Table of formation energies for crystals of three elements

The values in this table are calculated formation energies for 16 crystals of three elements, obtained with PBEsol as implemented in Quantum ESPRESSO. Unlike the other columns, the mean atomic mass follows directly from each formula.

```
crystal                     mean atomic mass (u)  formation energy (eV/atom)
AlGa3O6 (Cm)                                  33                       -2.23
MgVS2 (C2/m)                                  35                       -1.08
YGa2N3 (Cm)                                   45                       -0.81
Ti2CoCu (P4/mmm)                              55                       -0.22
Sr3NCl3 (Pm-3m)                               55                       -1.84
RuMoN2 (P4/mmm)                               56                        0.21
TaRuO4 (P2_1/c)                               58                       -1.88
HfTiC2 (R-3m)                                 63                       -0.93
NiCu2Sn (Amm2)                                76                       -0.08
Zr2Ta3C5 (C2/m)                               79                       -0.81
SrSnP (P4/nmm)                                79                       -0.78
LaCuAs2 (P4/nmm)                              88                       -0.89
AlGa7Sb8 (P3m1)                               93                       -0.11
RbHgBr3 (cubic perovskite)                   105                       -1.09
BaHfTe3 (Pnma)                               140                       -1.16
LiZnPt6 (P4/mmm)                             155                       -0.35
```

The highest formation energy in the table belongs to RuMoN2, at 0.21 eV/atom, and the lowest to AlGa3O6, at -2.23 eV/atom. Here the mean atomic mass shows no consistent relation to the formation energy. MgVS2 and RbHgBr3 show that a similar formation energy need not mean a similar mean atomic mass. The formation energies are -1.08 eV/atom and -1.09 eV/atom, the mean atomic masses 35 u and 105 u.